### Band gaps in crystals of four elements

Calculated with LAK in VASP: band gaps of 8 crystals of four elements. The crystal structures were relaxed beforehand with PBEsol. No calculation went into the mean atomic mass. It is taken from the formula.

| crystal | structure | mean atomic mass (u) | band gap (eV) |
|---|---|---|---|
| CaH12Br2O6 | P321 | 15 | 4.678 |
| NaLaTi2O6 | P4/mmm | 35 | 2.640 |
| TaVSb2O10 | Amm2 | 45 | 2.021 |
| AlIn4As3N2 | C2 | 74 | 0.311 |
| ScTaInC | P-3m1 | 88 | 0.000 |
| ZrInCdNi2 | Cmmm | 87 | 0.000 |
| LaHfCoAu | Amm2 | 143 | 0.000 |
| HfTiW2Mo2 | Imm2 | 131 | 0.000 |

Averaged over the 3 crystals that contain oxygen, the band gap comes to 3.113 eV. Over the others it comes to 0.062 eV. Sorting by mean atomic mass brings out an inverse trend. A higher mean atomic mass generally means a smaller band gap.